## Computed distance to the site's neighbours, change in volume per atom and substitution energy, germanium-doped crystals

The table lists the distance to the site's neighbours, change in volume per atom and substitution energy of 13 germanium-doped crystals, calculated with PBE+D3(BJ) in GPAW 26.7.0.

\begin{tabular}{lrrrrr}
\hline
crystal & crystal structure & defect & mean distance to neighbours (Å) & change in volume (\%) & substitution energy (eV) \\
\hline
GaInTeSe & P3m1 & Ge-doped, cell of 32 atoms & 2.72 & 0.41 & 1.07 \\
Ga2SeS & P3m1 & Ge-doped, cell of 32 atoms & 2.47 & 0.62 & 1.68 \\
SnSe2 & CdI2 type & Ge-doped, cell of 27 atoms & 2.61 & -1.22 & 0.80 \\
GaTe & P6\_3/mmc & Ge-doped, cell of 32 atoms & 2.69 & 0.02 & 1.05 \\
GaSe & P-6m2 & Ge-doped, cell of 32 atoms & 2.55 & 0.73 & 1.52 \\
VSbS4 & P-6m2 & Ge-doped, cell of 24 atoms & 2.48 & -4.08 & -0.32 \\
As4P & Cm & Ge-doped, cell of 30 atoms & 2.53 & -0.36 & 0.04 \\
Ga4Te2SeS & P3m1 & Ge-doped, cell of 32 atoms & 2.52 & 0.47 & 1.35 \\
Ga3InSe2S2 & P3m1 & Ge-doped, cell of 32 atoms & 2.46 & -0.54 & 1.35 \\
Ga8Se7S & Cm & Ge-doped, cell of 32 atoms & 2.50 & 0.72 & 1.55 \\
NbVSe4 & P-6m2 & Ge-doped, cell of 24 atoms & 2.65 & 2.25 & 3.81 \\
GaS & P6\_3/mmc & Ge-doped, −2.25\% biaxial strain in the (0001) plane, cell of 32 atoms & 2.42 & 0.00 & 1.80 \\
Al3Ga5Se8 & P3m1 & Ge-doped, cell of 48 atoms & 2.58 & 0.31 & 1.74 \\
\hline
\end{tabular}

The substitution energy is highest for Ge-doped NbVSe4, at 3.81 eV, and lowest for Ge-doped VSbS4, at -0.32 eV. Sorting by change in volume per atom shows a tendency: a larger change in volume per atom is usually paired with a higher substitution energy.

One exception is Ge-doped GaSe against Ge-doped GaS: Ge-doped GaSe has the larger change in volume per atom (0.73 % against 0.00 %), yet its substitution energy is lower (1.52 eV against 1.80 eV). Mean substitution energy: 1.65 eV for the 9 crystals that contain selenium, 0.64 eV for the rest.